### Electron affinity, ionisation energy and band gap of films with (11-20) faces

For 12 films with (11-20) faces, the electron affinity, ionisation energy and band gap given here were computed with r2SCAN, using VASP.

<table>
<tr><th>crystal</th><th>crystal structure</th><th>film</th><th>electron affinity (eV)</th><th>ionisation energy (eV)</th><th>band gap (eV)</th></tr>
<tr><td>CuRhO2(11-20)</td><td>R-3m</td><td>9.2 Å</td><td>4.450</td><td>4.7</td><td>0.2</td></tr>
<tr><td>GeSn2Te2Se(11-20)</td><td>P3m1</td><td>6.4 Å</td><td>4.167</td><td>4.9</td><td>0.7</td></tr>
<tr><td>HgCdTe2(11-20)</td><td>P3m1</td><td>11.5 Å</td><td>4.146</td><td>5.4</td><td>1.2</td></tr>
<tr><td>ZnHgS2(11-20)</td><td>R3m</td><td>4.0 Å</td><td>3.913</td><td>6.1</td><td>2.2</td></tr>
<tr><td>GaCuO2(11-20)</td><td>R-3m</td><td>5.9 Å</td><td>3.844</td><td>4.9</td><td>1.0</td></tr>
<tr><td>ZnSiO3(11-20)</td><td>R3m</td><td>9.4 Å</td><td>3.736</td><td>7.1</td><td>3.4</td></tr>
<tr><td>CdSiSbN(11-20)</td><td>P3m1</td><td>7.8 Å</td><td>3.692</td><td>5.0</td><td>1.3</td></tr>
<tr><td>MgBe2As2(11-20)</td><td>P-3m1</td><td>7.5 Å</td><td>3.506</td><td>5.0</td><td>1.5</td></tr>
<tr><td>MgZnO2(11-20)</td><td>P-6m2</td><td>5.2 Å</td><td>3.175</td><td>5.0</td><td>1.8</td></tr>
<tr><td>SiGe(11-20)</td><td>wurtzite</td><td>9.9 Å, H-capped</td><td>3.134</td><td>4.7</td><td>1.6</td></tr>
<tr><td>NaS(11-20)</td><td>P6_3/mmc</td><td>4.5 Å</td><td>1.791</td><td>4.0</td><td>2.2</td></tr>
<tr><td>KSrCO3F(11-20)</td><td>P-6m2</td><td>5.2 Å</td><td>1.260</td><td>5.5</td><td>4.2</td></tr>
</table>

At 4.2 eV, the band gap of KSrCO3F(11-20) is the largest listed, whereas that of CuRhO2(11-20), at 0.2 eV, is the smallest. Crystals with a larger band gap tend to have a smaller electron affinity, though the trend is not strict. Not every pair follows it, however. For ZnSiO3(11-20) the band gap is 3.4 eV and for SiGe(11-20) it is 1.6 eV, so ZnSiO3(11-20) has the larger band gap, but its electron affinity of 3.736 eV is larger than the 3.134 eV found for SiGe(11-20).